# Table of maximum atomic spin moments for crystals of 5 elements

This table holds maximum atomic spin moments for 6 crystals of 5 elements. The values come from TPSS calculations run in VASP. The crystal structures had been relaxed with PBE before these calculations. The mean atomic mass needs no calculation, since the formula already fixes it.

```
crystal	structure	mean atomic mass (u)	max. spin moment of an atom (μB)
MnH4BrClO2	Cm	22.9	4.475
SrMnFeSbO6	R3	41.6	2.722
BaSrCoNiO5	Pmmm	47.0	2.417
SrMnFeBiO6	R3	50.3	3.852
BaSrCuWO6	I-4	56.8	0.628
Ba3ZrRuSnO9	Amm2	57.8	1.371
```

Crystals with a larger maximum atomic spin moment mostly have a lower mean atomic mass. The tendency does not hold for SrMnFeBiO6 and SrMnFeSbO6. The maximum atomic spin moment of SrMnFeBiO6 is larger, at 3.852 μB against 2.722 μB, but its mean atomic mass is higher: 50.3 u against 41.6 u.